In this example, VASP and vdW-DF-cx were used to calculate the band gap and effective electron mass for 9 crystals of space group R3, and the results are collected in the table below. The structures used here were relaxed beforehand with a different method, PBE. Only the mean atomic mass is not calculated here. It is simply derived from the formula of each crystal.

| crystal | band gap (eV) | electron mass (mₑ) | mean atomic mass (u) |
|---|---|---|---|
| AlGaIn2O6 | 1.991 | 0.220 | 42.23 |
| Na2TaNbO6 | 2.644 | 0.698 | 41.58 |
| NaLiTaNbO6 | 3.156 | 1.191 | 39.98 |
| Mg2HfGeO6 | 3.787 | 0.450 | 39.57 |
| Mg2GeSnO6 | 3.001 | 0.306 | 33.59 |
| Mg2ZrGeO6 | 3.841 | 0.538 | 30.85 |
| Sc2AlGaO6 | 4.529 | 0.620 | 28.26 |
| Mg2TiGeO6 | 3.133 | 1.348 | 26.51 |
| Mg2SiGeO6 | 4.453 | 0.401 | 24.53 |

The largest band gap belongs to Sc2AlGaO6, at 4.529 eV. At the other end sits AlGaIn2O6, whose band gap of 1.991 eV is the smallest in the table. Next, compare band gap and mean atomic mass. In this table, a larger band gap usually goes along with a lower mean atomic mass. Not every pair follows it. Compare NaLiTaNbO6 and Mg2GeSnO6: the band gap of NaLiTaNbO6 is 3.156 eV, that of Mg2GeSnO6 is 3.001 eV, but for the mean atomic mass we find 39.98 u for NaLiTaNbO6 and 33.59 u for Mg2GeSnO6, so the mean atomic mass of NaLiTaNbO6 is higher. Two crystals, Mg2HfGeO6 and Mg2ZrGeO6, have nearly equal band gap (3.787 eV, 3.841 eV). Their mean atomic mass, on the other hand, is clearly different: 39.57 u compared with 30.85 u. No steady trend appears in Mg2TiGeO6 3.133 eV, Mg2ZrGeO6 3.841 eV, Mg2HfGeO6 3.787 eV. Going down the group for the one element that changes, the band gap goes up at some steps and down at others.